We compute the mean nearest-neighbour distance, density and Fermi velocity of 7 crystals that contain strontium with PBEsol, using VASP 6.6.1, and collect the results in the table below. We obtain the mean atomic mass from the chemical formula, not from the calculations.

| crystal | structure | mean nearest-neighbour distance (Å) | density (g/cm³) | mean Fermi velocity (×10⁵ m/s) | mean atomic mass (u) |
|---|---|---|---|---|---|
| SrCa | Pmma | 3.9746 | 2.3 | 2.3 | 63.85 |
| SrCd | R-3m | 3.3521 | 4.5 | 5.2 | 100.02 |
| SrZrAs2 | R-3m | 2.8228 | 5.7 | 6.0 | 82.17 |
| SrZrSb2 | R-3m | 3.0096 | 6.0 | 6.0 | 105.59 |
| SrHg | Cmcm | 3.2677 | 7.5 | 3.5 | 144.11 |
| NaSrHg2 | Heusler | 3.2938 | 7.7 | 5.5 | 127.95 |
| SrZrBi2 | R-3m | 3.0745 | 8.0 | 5.7 | 149.20 |

The mean nearest-neighbour distance and the Fermi velocity run in opposite directions: where the mean nearest-neighbour distance is larger, the Fermi velocity is usually lower. The trend does not hold for SrCd and SrHg. Although the mean nearest-neighbour distance of SrCd is larger (3.3521 Å against 3.2677 Å), its Fermi velocity is higher (5.2 ×10⁵ m/s against 3.5 ×10⁵ m/s).